We calculated the mean nearest-neighbour distance and maximum zone-centre phonon frequency without LO shift for 11 crystals of space group P4/nmm that contain fluorine and collected the results in the table below. The method was PBE, and the program was VASP 6.6.1.

| crystal | mean nearest-neighbour distance (Å) | max. phonon at Γ, no LO shift (cm⁻¹) |
|---|---|---|
| SrClF | 2.7222 | 296.1 |
| BaCdBiF | 2.8881 | 198.6 |
| BaIF | 3.0093 | 237.0 |
| SnClF | 2.6929 | 274.7 |
| SrAgOF | 2.4963 | 357.9 |
| BaClF | 2.8604 | 272.1 |
| CaClF | 2.5780 | 328.6 |
| PbClF | 2.7513 | 277.5 |
| PbIF | 2.8571 | 268.0 |
| SrBrF | 2.7775 | 277.1 |
| BaBrF | 2.9392 | 249.9 |

The mean nearest-neighbour distance and the maximum zone-centre phonon frequency without LO shift tended to move in opposite directions. Crystals whose mean nearest-neighbour distance was larger mostly had a maximum zone-centre phonon frequency without LO shift that was lower. The trend breaks for PbClF and SnClF. Although the mean nearest-neighbour distance of PbClF is larger (2.7513 Å, compared with 2.6929 Å for SnClF), the maximum zone-centre phonon frequency without LO shift of PbClF is higher (277.5 cm⁻¹, compared with 274.7 cm⁻¹). We then looked at a series in which one element moved down its group while the rest stayed the same: BaClF 2.8604 Å, BaBrF 2.9392 Å, BaIF 3.0093 Å. Here the mean nearest-neighbour distance rose each time. Looking down the mean nearest-neighbour distance column, we found the largest value for BaIF (3.0093 Å) and the smallest for SrAgOF (2.4963 Å).